We calculated the density of states near the Fermi level, surface energy and work function of 11 films that contain titanium with PBEsol, using the unnamed code. The results are shown in the table below.

| crystal | crystal structure | film | DOS within 0.2 eV of the Fermi level (states/eV per atom) | surface energy (J/m²) | work function (eV) |
|---|---|---|---|---|---|
| TiAu4(101) | I4/m | 13.5 Å | 0.5 | 1.73 | 5.15 |
| TiSnSe(11-20) | P3m1 | 5.0 Å | 0.9 | 0.80 | 4.15 |
| TiC(001) | rock salt | 4.3 Å | 0.2 | 2.05 | 3.89 |
| TiSi(100) | Pnma | 9.7 Å | 0.6 | 2.60 | 3.01 |
| TiTaAl2Ru4(11-20) | R-3m | 8.6 Å | 0.5 | 2.76 | 4.68 |
| Ti4Al3(0001) | P6_3/m | 9.0 Å | 1.1 | 1.92 | 4.40 |
| ZrTi2N3(10-10) | P-3m1 | 8.0 Å | 0.5 | 2.93 | 4.05 |
| TiNiSi(100) | Pnma | 12.2 Å | 0.6 | 2.96 | 4.77 |
| TiGe2(100) | Fddd | 11.2 Å | 0.6 | 1.78 | 4.09 |
| TiIrSi2(100) | Pmn2_1 | 5.9 Å | 0.6 | 1.65 | 4.68 |
| TiTaSi4(100) | Amm2 | 8.8 Å | 0.5 | 2.00 | 4.62 |

Sorting the crystals by surface energy does not bring any order into the work function. In this table, the two properties are not clearly related. Among these crystals, the work function is largest for TiAu4(101), where it reaches 5.15 eV. It is smallest for TiSi(100), at 3.01 eV.